Table of Fermi velocity and density of states near the Fermi level for crystals of space group P4/mmm

For 7 crystals of space group P4/mmm, the Fermi velocity and density of states near the Fermi level were computed with LDA using GPAW 26.7.0 with local orbitals, and the results are collected in the following table. The geometries were taken from an earlier relaxation with r2SCAN.

```
crystal	mean Fermi velocity (×10⁵ m/s)	DOS within 0.2 eV of the Fermi level (states/eV per atom)
ZnAgH2	11.36	0.17
ZnCuH2	9.51	0.23
LiZnH2	9.24	0.16
Ga2TeS	8.94	0.35
Al2TeS	8.71	0.34
Hg2TeS	6.35	0.53
ZrTiCN	6.01	0.34
```

An inverse relation between density of states near the Fermi level and Fermi velocity is observed: a higher density of states near the Fermi level mostly goes with a lower Fermi velocity. Compare Ga2TeS and ZrTiCN: the density of states near the Fermi level is higher for Ga2TeS (0.35 states/eV per atom against 0.34 states/eV per atom), whereas the Fermi velocity of Ga2TeS is higher (8.94 ×10⁵ m/s against 6.01 ×10⁵ m/s). This does not follow the tendency.